In a series of VASP 6.6.1 calculations with PBEsol, the volume per atom and net spin moment per atom were determined for 6 crystals that contain selenium, and the table summarizes the outcome. Unlike the other columns, the mean atomic mass was not calculated but derived from the formula of each crystal.

```
crystal                     mean atomic mass (u)  volume per atom (Å³)  net moment per atom (μB)
Mn4Se3S (P-43m)                             61.1                  23.4                      2.40
LiFeSe2 (I4_1/amd)                          55.2                  16.9                      0.64
PrCrSe3 (cubic perovskite)                  86.0                  22.1                      0.00
Mn5HgTe4Se2 (P3m1)                          95.3                  29.2                      2.05
Sr2CrFeSe6 (Fm-3m)                          75.7                  22.9                      0.61
Mn3HgTe2SeS (P3m1)                          91.5                  27.2                      1.85
```

The volume per atom and the mean atomic mass broadly rise together: crystals whose volume per atom is larger usually also have a higher mean atomic mass. An exception to the trend appears when Mn4Se3S is compared with PrCrSe3. The volume per atom of Mn4Se3S, 23.4 Å³, is larger than that of PrCrSe3, 22.1 Å³, and still its mean atomic mass is lower, 61.1 u against 86.0 u. The volume per atom spans a range from 16.9 Å³ for LiFeSe2 up to 29.2 Å³ for Mn5HgTe4Se2. It should be kept in mind that such calculations cannot tell whether each of these crystals can be made, and several are known only on paper.